### Comparing point defects in crystals that contain nickel by change in volume per atom, substitution energy and distance to the site's neighbours

Below are 13 point defects in crystals that contain nickel with their change in volume per atom, substitution energy and distance to the site's neighbours, as calculated in UPET with PET-MAD-S 1.6.

| crystal | crystal structure | defect | change in volume (%) | substitution energy (eV) | mean distance to neighbours (Å) |
|---|---|---|---|---|---|
| HfNi2Si2 | I4/mmm | Sn-doped, cell of 25 atoms | 3.7 | 2.2 | 2.45 |
| Be4NiSi | F-43m | As-doped, cell of 48 atoms | 1.6 | 1.4 | 2.55 |
| Al6Ni2CuPt | P3m1 | Sn-doped, cell of 30 atoms | 1.6 | 1.2 | 2.55 |
| LaAlNi4 | P-6m2 | In-doped, cell of 36 atoms | 1.5 | 1.1 | 2.57 |
| NiPdSi | Amm2 | Ge-doped, cell of 27 atoms | 0.7 | 0.8 | 2.46 |
| Hf2Ni2Si3 | Cmcm | As-doped, cell of 28 atoms | 0.7 | 0.7 | 2.39 |
| NiSi | P2_13 | Ge-doped, cell of 32 atoms | 1.0 | 0.7 | 2.47 |
| Ca2NiH4 | Cmmm | Li-doped, cell of 28 atoms | -1.6 | 0.6 | 2.45 |
| TiCoNiSi6 | P3m1 | Ge-doped, cell of 36 atoms | 0.6 | 0.6 | 2.59 |
| NiS | NiAs type | Se-doped, cell of 36 atoms | 0.9 | 0.3 | 2.46 |
| NiBi | NiAs type | Pb-doped, cell of 32 atoms | -0.3 | 0.1 | 2.72 |
| Ni3Pb2S2 | R-3m | Cd-doped, cell of 28 atoms | -1.7 | 0.0 | 2.84 |
| MgNi2Sb | Heusler | Ge-doped, cell of 32 atoms | -1.5 | -0.2 | 2.53 |

On the whole, the change in volume per atom and the substitution energy go up together: a larger change in volume per atom tends to come with a higher substitution energy. Pb-doped NiBi and Li-doped Ca2NiH4 go the other way. Although the change in volume per atom of Pb-doped NiBi (-0.3 %) is larger than that of Li-doped Ca2NiH4 (-1.6 %), the substitution energy of Pb-doped NiBi (0.1 eV) is lower than that of Li-doped Ca2NiH4 (0.6 eV). Looking at the 6 crystals that contain silicon, their substitution energy averages 1.1 eV. The other crystals average 0.4 eV.

The defect energies refer to neutral defects, with atoms taken from or given to the pure elements.